For 13 crystals of four elements, the table gives formation energy, mean nearest-neighbour distance and minimum direct gap as calculated with LDA in SIESTA.

| crystal | formation energy (eV/atom) | mean nearest-neighbour distance (Å) | minimum direct gap (eV) |
|---|---|---|---|
| Na2Zn2TeC (Pmm2) | 0.1217 | 2.338 | 0.305 |
| Ga2Sb2As3P (Pm) | -0.0544 | 2.453 | 0.825 |
| Ge4SnTe4S (R3m) | -0.1988 | 2.828 | 0.431 |
| LiAlCo4Se8 (F-43m) | -0.4168 | 2.357 | 0.225 |
| Sn4TeSeS2 (Pm) | -0.4663 | 2.705 | 0.681 |
| Mo2Te2SeS (P3m1) | -0.5287 | 2.555 | 1.053 |
| TiZnGaIr (F-43m) | -0.5416 | 2.622 | 0.657 |
| AgBiSCl2 (Cmcm) | -0.8370 | 2.640 | 0.910 |
| MgZn3Se2S2 (Amm2) | -0.9212 | 2.353 | 1.864 |
| Al2Ga3InN6 (P3m1) | -1.1038 | 1.921 | 1.097 |
| Li3Ag3BrCl5 (P3m1) | -1.3463 | 2.600 | 1.524 |
| RbNaPb2Br6 (P4/mmm) | -1.3706 | 3.131 | 1.236 |
| BaHfAl2O6 (P4/mmm) | -3.4171 | 1.973 | 2.491 |

Looking at the minimum direct gap alone, the range runs from 0.225 eV for LiAlCo4Se8 to 2.491 eV for BaHfAl2O6. Crystals with a higher formation energy mostly have a smaller minimum direct gap, though not without exceptions. Compare Ga2Sb2As3P with LiAlCo4Se8: Ga2Sb2As3P has the higher formation energy, -0.0544 eV/atom against -0.4168 eV/atom, and still its minimum direct gap (0.825 eV) is larger than that of LiAlCo4Se8 (0.225 eV). On average, the minimum direct gap is 0.617 eV for the 4 crystals that contain tellurium and 1.203 eV for the others.